Computed maximum gap near the Fermi level, substitution energy, change in volume per atom and distance to the site's neighbours of point defects in crystals that contain indium

Calculations with PBEsol in VASP were carried out for 12 point defects in crystals that contain indium. The table lists the resulting maximum gap near the Fermi level, substitution energy, change in volume per atom and distance to the site's neighbours.

```
crystal     crystal structure                                                               defect  max. gap near the Fermi level (eV)  substitution energy (eV)  change in volume (%)  mean distance to neighbours (Å)
Y2ScInN4                  R3m                                           Ti-doped, cell of 32 atoms                                 0.4                    -3.228                -1.827                            2.191
Sc3In2N5                 C2/m                                            O-doped, cell of 30 atoms                                 1.5                    -2.188                 0.019                            2.325
AlGaIn2N4                 I-4                                           Ti-doped, cell of 32 atoms                                 1.2                    -2.107                -0.820                            1.968
Sc3InN4                  Pmmm                                           Ga-doped, cell of 32 atoms                                 0.6                    -0.526                -1.593                            2.207
GaInP2                    R3m                                           Zn-doped, cell of 32 atoms                                 0.8                     0.271                -1.905                            2.339
ScAl3In2N6               P3m1                                           Zn-doped, cell of 36 atoms                                 0.8                     0.665                -1.762                            1.979
InAgS2                   Fdd2    Pb-doped, −1% biaxial strain in the (110) plane, cell of 32 atoms                                 0.6                     0.949                 2.694                            2.796
LiInAsCl                  R3m                                           Se-doped, cell of 28 atoms                                 0.9                     1.725                -0.718                            2.505
AlGaInP3                 Imm2                                           Si-doped, cell of 30 atoms                                 1.2                     2.143                 0.649                            2.481
InGaZnO4                  R3m                                           Pb-doped, cell of 28 atoms                                 0.5                     3.859                 4.899                            2.167
InAlN2                     Cm  Si-doped, +1% biaxial strain in the (10-10) plane, cell of 32 atoms                                 0.4                     4.377                 2.932                            2.414
ScIn3N4                  P3m1                                            C-doped, cell of 32 atoms                                 0.4                     4.492                 0.776                            2.174
```

Crystals with a higher substitution energy generally had a larger change in volume per atom as well. The trend did not hold for Zn-doped ScAl3In2N6 compared with O-doped Sc3In2N5. Although Zn-doped ScAl3In2N6 had the higher substitution energy (0.665 eV versus -2.188 eV), its change in volume per atom (-1.762 %) was smaller than that of O-doped Sc3In2N5 (0.019 %). The tendency likewise did not hold for Zn-doped GaInP2 and Ti-doped AlGaIn2N4. The substitution energy of Zn-doped GaInP2 was higher at 0.271 eV, compared with -2.107 eV for Ti-doped AlGaIn2N4, while its change in volume per atom was smaller, at -1.905 % compared with -0.820 %. The mean change in volume per atom was -0.877 % among the 5 crystals that contain scandium and 1.104 % among the rest. Only neutral defects were considered. The energies given assumed that atoms were exchanged with the pure elements.